LDA calculations in VASP gave the density and formation energy listed here for 9 crystals of space group P3m1. Mean atomic mass is fixed by the formula and is not a result of the calculations.

```
crystal,density (g/cm³),formation energy (eV/atom),mean atomic mass (u)
SnGeSiC,5.53,0.4425,57.86
BaMn2BiSb,7.07,0.0386,115.59
TiTa3C4,9.96,-0.0576,79.85
GePbCO,8.27,-0.1438,76.96
AlNiCu,7.06,-0.1518,49.74
TiSi7C8,3.37,-0.2109,21.28
ZnHgTeS,6.84,-0.3583,106.41
Al3AsPN,3.22,-0.5795,33.47
TiTa5Al2C4,11.40,-0.6745,87.89
```

Across these crystals, mean atomic mass and formation energy do not follow each other in any clear way. The formation energy ranges from −0.6745 eV/atom for TiTa5Al2C4 to 0.4425 eV/atom for SnGeSiC. Mean formation energy: −0.4686 eV/atom for the 3 crystals that contain aluminium, −0.0483 eV/atom for the others.